# Calculated minimum direct gaps for crystals that contain beryllium

The table gives minimum direct gaps for 9 crystals that contain beryllium, calculated with PBE in GPAW. The mean atomic mass column follows directly from each formula.

```
crystal	structure	minimum direct gap (eV)	mean atomic mass (u)
Zn3Be2Hg3S8	P3m1	0.389	67
NaBe2BO3F2	R32	5.736	15
ZnBeTeS	R3m	0.912	59
Be3Cd5Te8	Cm	1.108	101
BeSe	wurtzite	3.951	44
BeF2	fluorite	7.096	16
BeF2	rutile	8.488	16
Be2HgS3	P6_3mc	1.085	52
Be3NF3	Pm-3m	6.511	14
```

Crystals with a higher mean atomic mass mostly have a smaller minimum direct gap. The tendency fails for Be3Cd5Te8 and ZnBeTeS: mean atomic mass 101 u against 59 u, minimum direct gap 1.108 eV against 0.912 eV. The crystal with the higher mean atomic mass, Be3Cd5Te8, has the larger minimum direct gap. Split by whether they contain fluorine, the crystals give mean minimum direct gaps of 6.958 eV for the 4 that do and 1.489 eV for the others.